## Densities of states near the Fermi level in a set of crystals that contain tin

Using the unnamed code at the HSE06 level, I obtained the densities of states near the Fermi level for 8 crystals that contain tin, as tabulated below. All structures were relaxed with r2SCAN prior to the calculations reported here. The mean atomic mass is taken from the formula of each crystal and does not come from the computations.

```
crystal	structure	mean atomic mass (u)	DOS within 0.2 eV of the Fermi level (states/eV per atom)
ZnSnPb2Te4	P2/m	139	0.06
Pt3Sn	P6_3/mmc	176	0.27
CoCuSn4	P4/mmm	100	0.31
Nb6AlSnC2	Fm-3m	73	1.21
AuSn	NiAs type	158	0.31
InPd6Sn	Fm-3m	109	0.36
Cu4AgSn	F-43m	80	0.34
AgAu2Sn	P4/mmm	155	0.24
```

- The density of states near the Fermi level ranges from 0.06 states/eV per atom for ZnSnPb2Te4 to 1.21 states/eV per atom for Nb6AlSnC2.
- Crystals with a higher mean atomic mass tend to have a lower density of states near the Fermi level.
- An exception: Pt3Sn has a higher mean atomic mass than ZnSnPb2Te4 (176 u against 139 u), yet its density of states near the Fermi level of 0.27 states/eV per atom is higher than the 0.06 states/eV per atom of ZnSnPb2Te4.